# The elastic constant C44, formation energy, Young's modulus and volume per atom of crystals that contain carbon

The table lists the elastic constant C44, formation energy, Young's modulus and volume per atom of 17 crystals that contain carbon. All values were calculated with SevenNet-0 in SevenNet 0.13.0.

| crystal | C44 (GPa) | formation energy (eV/atom) | Young's modulus (GPa) | volume per atom (Å³) |
|---|---|---|---|---|
| TiCr2MoC2 (P4mm) | 37 | -0.391 | 182 | 10.795 |
| TiTaNbC3 (P-3m1) | 165 | -0.724 | 341 | 10.970 |
| ZrHfTa2Nb2V2C8 (R3m) | 133 | -0.634 | 289 | 11.116 |
| Ta2NbC3 (I4/mmm) | 92 | -0.607 | 348 | 11.316 |
| Hf2TiCN2 (P-3m1) | 160 | -1.540 | 338 | 11.316 |
| TaAl4C4 (P-3m1) | 85 | -0.243 | 227 | 11.563 |
| Ti4Fe2CN (P-3m1) | 65 | -0.697 | 177 | 12.021 |
| TaC (P-62m) | 95 | -0.221 | 228 | 12.136 |
| ZrHf2CN2 (I4mm) | 89 | -1.536 | 298 | 12.184 |
| Ti3Ta3Si2C4 (P3m1) | 106 | -0.785 | 224 | 12.564 |
| HfC (rock salt) | 121 | -1.002 | 381 | 12.571 |
| TaNbC (P3m1) | 47 | -0.585 | 181 | 14.181 |
| Sc3C2I (P-3m1) | 41 | -0.849 | 144 | 16.720 |
| Mg6Cd2CN (P4/mmm) | 27 | -0.103 | 70 | 17.513 |
| YNbInC (P6_3mc) | 35 | -0.459 | 98 | 18.593 |
| Al2TeC (R3m) | 11 | -0.009 | 47 | 19.282 |
| La6InHgC2 (P4/mmm) | 16 | -0.362 | 54 | 28.673 |

The Young's modulus ranges from 47 GPa for Al2TeC to 381 GPa for HfC. Where the elastic constant C44 is higher, the Young's modulus is mostly higher too. ZrHfTa2Nb2V2C8 is an exception. Its elastic constant C44 is higher than that of Ta2NbC3, 133 GPa against 92 GPa. Yet its Young's modulus is lower, 289 GPa against 348 GPa. The mean Young's modulus is 326 GPa for the 4 crystals that contain hafnium. It is 179 GPa for the remaining ones.